The table below lists the electron affinity, mean nearest-neighbour distance and minimum direct gap of 14 films with (11-20) faces. All values were calculated with PBE in VASP 6.6.1.

| crystal | crystal structure | film | electron affinity (eV) | mean nearest-neighbour distance (Å) | minimum direct gap (eV) |
|---|---|---|---|---|---|
| InN(11-20) | wurtzite | 5.4 Å | 4.81 | 2.12 | 0.38 |
| ZnHgTeS(11-20) | R3m | 8.6 Å | 4.43 | 2.44 | 1.04 |
| Mg2ZnCdO4(11-20) | R3m | 4.7 Å | 4.09 | 1.96 | 1.19 |
| ScInN2(11-20) | R-3m | 6.6 Å | 4.01 | 2.13 | 0.34 |
| Al2Ga2PN3(11-20) | P3m1 | 8.3 Å | 3.86 | 1.94 | 0.79 |
| MgSiN2(11-20) | R3m | 4.6 Å | 3.78 | 1.77 | 1.36 |
| GaInP2(11-20) | R3m | 4.1 Å | 3.62 | 2.37 | 2.02 |
| SrZn2As2(11-20) | P-3m1 | 6.4 Å | 3.36 | 2.62 | 0.53 |
| Zn5SeS4(11-20) | R3m | 3.9 Å | 3.33 | 2.28 | 2.73 |
| MgPbSeS(11-20) | R3m | 4.0 Å | 2.83 | 2.54 | 2.67 |
| La2Se2S(11-20) | P-6m2 | 7.0 Å | 2.72 | 2.81 | 0.81 |
| BaMg2P2(11-20) | P-3m1 | 8.8 Å | 2.55 | 2.68 | 1.49 |
| Y2SO2(11-20) | P-3m1 | 3.8 Å | 2.30 | 2.23 | 2.72 |
| BaSrF4(11-20) | R-3m | 8.6 Å | 0.95 | 2.51 | 5.47 |

The electron affinity and the minimum direct gap tended to move in opposite directions: where the electron affinity was larger, the minimum direct gap was usually smaller. A comparison of Mg2ZnCdO4(11-20) and SrZn2As2(11-20) gave a contrary result: Mg2ZnCdO4(11-20) had a larger electron affinity (4.09 eV, against 3.36 eV for SrZn2As2(11-20)), but its minimum direct gap was larger (1.19 eV, against 0.53 eV).

GaInP2(11-20) and La2Se2S(11-20) also departed from the tendency: the electron affinity of GaInP2(11-20) was larger (3.62 eV compared with 2.72 eV), but its minimum direct gap (2.02 eV) was larger than the minimum direct gap of La2Se2S(11-20) (0.81 eV). With values of electron affinity of 3.36 eV and 3.33 eV, SrZn2As2(11-20) and Zn5SeS4(11-20) were almost alike in this respect, yet their minimum direct gap was clearly different: 0.53 eV for SrZn2As2(11-20) and 2.73 eV for Zn5SeS4(11-20).